I calculated density, formation energy and volume per atom for 16 crystals that contain germanium with PBEsol, using VASP. The results are collected in the table below.

| crystal | structure | density (g/cm³) | formation energy (eV/atom) | volume per atom (Å³) |
|---|---|---|---|---|
| Zr2GeO6 | Immm | 6.278 | -2.667 | 10.318 |
| MgGeO3 | Pnma | 5.202 | -2.183 | 9.253 |
| ZrGe3O8 | P2/c | 5.278 | -2.093 | 11.459 |
| W2SiGeO8 | C2/m | 8.406 | -2.068 | 9.818 |
| LaNbGe3 | P6_3/mmc | 7.394 | -0.672 | 20.199 |
| Si3Ge3N8 | C2 | 4.714 | -0.668 | 10.422 |
| Sr2Au3PdGe4 | Ibam | 9.394 | -0.579 | 20.559 |
| NiPd2PtGe4 | Pm | 10.284 | -0.468 | 15.281 |
| Ta6NiGe2 | P-62m | 14.675 | -0.311 | 16.214 |
| Ge2SnPbSe4 | P4/mmm | 6.599 | -0.302 | 24.755 |
| Ge2Sn2Se3S5 | Cm | 4.830 | -0.288 | 22.343 |
| Ge3SnSe4 | Cm | 5.900 | -0.288 | 22.955 |
| Ge2SeS3 | R-3m | 4.426 | -0.224 | 20.036 |
| BeGeAs2 | P3m1 | 4.887 | -0.092 | 19.664 |
| GeBi2Te2Se2 | R3m | 7.731 | -0.053 | 27.730 |
| Hg2GeSnAs3P | P1 | 6.809 | 0.021 | 25.861 |

The formation energy and the volume per atom tend to rise together: a higher formation energy usually comes with a larger volume per atom. An exception is BeGeAs2: its formation energy (-0.092 eV/atom) is higher than that of Ge2SnPbSe4 (-0.302 eV/atom), yet its volume per atom (19.664 Å³) is smaller than that of Ge2SnPbSe4 (24.755 Å³). Comparing NiPd2PtGe4 with LaNbGe3 gives another exception. NiPd2PtGe4 has the higher formation energy, -0.468 eV/atom compared with -0.672 eV/atom. Its volume per atom, however, is smaller, with 15.281 Å³ for NiPd2PtGe4 and 20.199 Å³ for LaNbGe3. Whether every crystal listed here can actually be made is not settled by calculations of this kind. Some are known only on paper.